For 10 crystals that contain lithium, the degree of spin polarisation near the Fermi level, maximum atomic spin moment and density of states near the Fermi level given below were calculated with PBEsol using GPAW 26.7.0. The geometries come from an earlier relaxation with PBE. Unlike the other columns, the mean atomic mass comes directly from the formula, not from the calculations.

```
crystal     structure  degree of spin polarisation (%)  max. spin moment of an atom (μB)  DOS within 0.2 eV of the Fermi level (states/eV per atom)  mean atomic mass (u)
Li2MnFeO4       I-4m2                               44                              3.68                                                       0.47                 23.58
Li2FeNiO4       I-4m2                               37                              2.96                                                       0.53                 24.05
LiNiO2           R-3m                              100                              0.77                                                       0.61                 24.41
Li2CoNiO4       P-3m1                               83                              0.79                                                       0.47                 24.44
NaLiMn2S4          Pm                              100                              3.69                                                       0.54                 33.51
Li3Zn3Cr2        P4mm                               13                              3.40                                                       0.53                 40.12
Li2Cu2MoS4      I-42m                               66                              1.18                                                       0.42                 40.57
Li3Mn2Zn3        P4mm                               44                              3.58                                                       0.65                 40.85
NaLiMn2Se4         Pm                              100                              3.88                                                       0.42                 56.96
NaLiMn2Te4         Pm                               51                              4.02                                                       0.47                 81.28
```

Sorting the crystals by density of states near the Fermi level gives no clear pattern in their mean atomic mass. Replacing one element by the next one down its group does not shift the density of states near the Fermi level the same way each time: NaLiMn2S4 0.54 states/eV per atom, NaLiMn2Se4 0.42 states/eV per atom, NaLiMn2Te4 0.47 states/eV per atom.